For 7 chlorine-doped crystals that contain carbon, the density of states near the Fermi level, change in volume per atom and substitution energy given here were calculated with PBE, using the unnamed code.

| crystal | crystal structure | defect | DOS within 0.4 eV of the Fermi level (states/eV per atom) | change in volume (%) | substitution energy (eV) |
|---|---|---|---|---|---|
| ZrHfAl4C5 | R3m | Cl-doped, cell of 33 atoms | 0.11 | 3.038 | −0.52 |
| Zr2SnC | P6_3/mmc | Cl-doped, cell of 32 atoms | 0.39 | 1.640 | 1.65 |
| In2CO | P3m1 | Cl-doped, cell of 36 atoms | 0.17 | 3.720 | 1.97 |
| Nb2CN | Imm2 | Cl-doped, cell of 32 atoms | 0.45 | 2.596 | 2.22 |
| HfTaC2 | R-3m | Cl-doped, cell of 28 atoms | 0.25 | 3.474 | 2.26 |
| TiNbInC | P-6m2 | Cl-doped, cell of 32 atoms | 0.50 | 2.349 | 2.82 |
| La6In2CO | P4/mmm | Cl-doped, cell of 40 atoms | 0.69 | 2.840 | 3.01 |

Of all entries, Cl-doped ZrHfAl4C5 has the lowest substitution energy at −0.52 eV, and Cl-doped La6In2CO the highest at 3.01 eV. In general, the substitution energy tends to be higher where the density of states near the Fermi level is higher, though not in every case.

Cl-doped Zr2SnC goes against this trend. Its density of states near the Fermi level is higher than that of Cl-doped In2CO, 0.39 states/eV per atom against 0.17 states/eV per atom. Yet its substitution energy is lower, 1.65 eV against 1.97 eV. For the 3 crystals in the table that contain indium, the mean substitution energy comes to 2.60 eV. The remaining crystals have a mean of 1.40 eV.